The data cover 10 point defects in crystals that contain hafnium. Their gap between filled and empty levels and maximum atomic spin moment were computed in VASP 6.6.1 at the LDA level. These calculations start from structures relaxed with PBEsol.

| crystal | crystal structure | defect | gap between filled and empty levels (eV) | max. spin moment of an atom (μB) |
|---|---|---|---|---|
| Hf2SiGeO8 | I-4 | Hf vacancy (site 2 of 2), cell of 23 atoms | 0.00 | 0.00 |
| HfTi3O8 | Cm | N-doped, cell of 36 atoms | 0.20 | 0.41 |
| ZrHfSiGeO8 | I-4 | Ta-doped, cell of 48 atoms | 0.27 | 0.62 |
| HfSeS | – | Se vacancy (site 1 of 3), sheet, cell of 26 atoms | 0.00 | 0.00 |
| HfSiO4 | P-6m2 | P-doped, cell of 36 atoms | 0.79 | 0.33 |
| HfSi3O8 | C2/m | 12.5% N | 0.25 | 0.57 |
| ZrHfSi2O8 | C2/m | Si vacancy, cell of 35 atoms | 0.42 | 0.55 |
| HfGeO4 | Cmmm | Hf vacancy, cell of 23 atoms | 0.00 | 0.00 |
| HfTiO4 | P2/c | 25% Bi | 0.00 | 0.18 |
| ZrHfO4 | P-4m2 | Zr vacancy, cell of 23 atoms | 0.03 | 0.53 |

The mean gap between filled and empty levels is 0.35 eV for the 5 crystals that contain silicon. It is 0.05 eV for the remaining crystals. Crystals with a larger maximum atomic spin moment mostly have a larger gap between filled and empty levels as well. This is a tendency, and exceptions occur. HfSi3O8 with 12.5% N and P-doped HfSiO4 form an exception. The maximum atomic spin moment of HfSi3O8 with 12.5% N is 0.57 μB, against 0.33 μB for P-doped HfSiO4. The gap between filled and empty levels of HfSi3O8 with 12.5% N is 0.25 eV, which is smaller than the 0.79 eV of P-doped HfSiO4.